For 9 crystals of space group P3m1 that contain phosphorus, the band gaps were calculated with G0W0@PBE, using ABINIT, and the results are collected in the following table. Before the values were computed, the structures were relaxed with r2SCAN. It should be kept in mind that the mean atomic mass depends only on the formula and is not a computed result.

```
crystal    mean atomic mass (u)  band gap (eV)
Al2GaP3                   36.10          2.235
AlBPN                     20.69          2.199
Al3AsP2                   36.30          1.976
AlInAsP                   61.92          1.895
AlGa2As2P                 57.87          1.599
CsKSn2P2                  78.56          1.082
Al3SbAsP                  51.43          1.057
Ga2InAsP2                 65.19          0.637
In3AsP2                   80.22          0.603
```

A tendency can be seen in the table: where the band gap is larger, the mean atomic mass is usually lower. An exception to this is found in AlInAsP and Al3SbAsP. The band gap of AlInAsP is larger (1.895 eV against 1.057 eV), yet its mean atomic mass is higher, at 61.92 u compared with 51.43 u. At one end of the range lies Al2GaP3, whose band gap of 2.235 eV is the largest in the table. At the other end lies In3AsP2, with 0.603 eV. A mean band gap of 1.827 eV is obtained for the 6 crystals that contain aluminium, and one of 0.774 eV for the rest.